Films with (110) faces: electron affinity, ionisation energy and band gap

Electron affinity, ionisation energy and band gap were calculated for 6 films with (110) faces with HSEsol in the unnamed code and are collected below. Input structures: relaxed with r2SCAN.

```
crystal       crystal structure    film  electron affinity (eV)  ionisation energy (eV)  band gap (eV)
ThSiO4(110)            I4_1/amd  12.6 Å                   2.294                   8.127           5.83
LaNiBi(110)        half-Heusler   4.7 Å                   2.432                   3.467           1.04
InAgSe2(110)              I-42d   6.6 Å                   4.093                   6.301           2.21
ThCl4(110)             I4_1/amd  11.9 Å                   3.824                   9.128           5.30
K2SiF6(110)               Fm-3m  11.4 Å                   0.974                   9.947           8.97
CdGeAs2(110)              I-42d  16.8 Å                   4.243                   5.364           1.12
```

The largest electron affinity belongs to CdGeAs2(110) (4.243 eV) and the smallest to K2SiF6(110) (0.974 eV). Where the electron affinity is larger, the band gap is mostly smaller. Exception: InAgSe2(110) has the larger electron affinity (4.093 eV vs 2.432 eV for LaNiBi(110)), but its band gap is larger (2.21 eV vs 1.04 eV).